# Calculated maximum atomic spin moment and maximum gap near the Fermi level of point defects in crystals that contain oxygen

This table holds the maximum atomic spin moment and maximum gap near the Fermi level of 10 point defects in crystals that contain oxygen. All values were computed in VASP at the B3LYP level. Structural relaxation was done first, with PBE, and the calculations here were run on the resulting structures.

| crystal | crystal structure | defect | max. spin moment of an atom (μB) | max. gap near the Fermi level (eV) |
|---|---|---|---|---|
| CdSnO3 | R32 | Al-doped, cell of 30 atoms | 0.17 | 1.558 |
| Ba2SrTi3O9 | P3m1 | Bi-doped, cell of 30 atoms | 0.19 | 1.771 |
| SiO2 | P3_121 | 16.7% B | 0.24 | 6.216 |
| TiO2 | C222_1 | F-doped, cell of 36 atoms | 0.24 | 3.960 |
| Ba2LaSbO6 | R-3 | F-doped, cell of 40 atoms | 0.28 | 2.342 |
| HfTi2GeO8 | P2/m | O vacancy (next to 1 Hf and 2 Ti), cell of 23 atoms | 0.45 | 1.953 |
| MgZn2O3 | Cmc2_1 | Zn vacancy (site 1 of 2), cell of 23 atoms | 0.46 | 1.937 |
| LuYTa2O8 | P2 | Li interstitial, cell of 25 atoms | 0.52 | 4.990 |
| WMoO6 | P4mm | 16.7% N | 0.52 | 0.278 |
| ZrO2 | P2_1/c | 25% Nb | 0.81 | 3.001 |

The maximum gap near the Fermi level ranges from 0.278 eV for WMoO6 with 16.7% N up to 6.216 eV for SiO2 with 16.7% B. Sorted by maximum atomic spin moment, the crystals show no clear pattern in their maximum gaps near the Fermi level.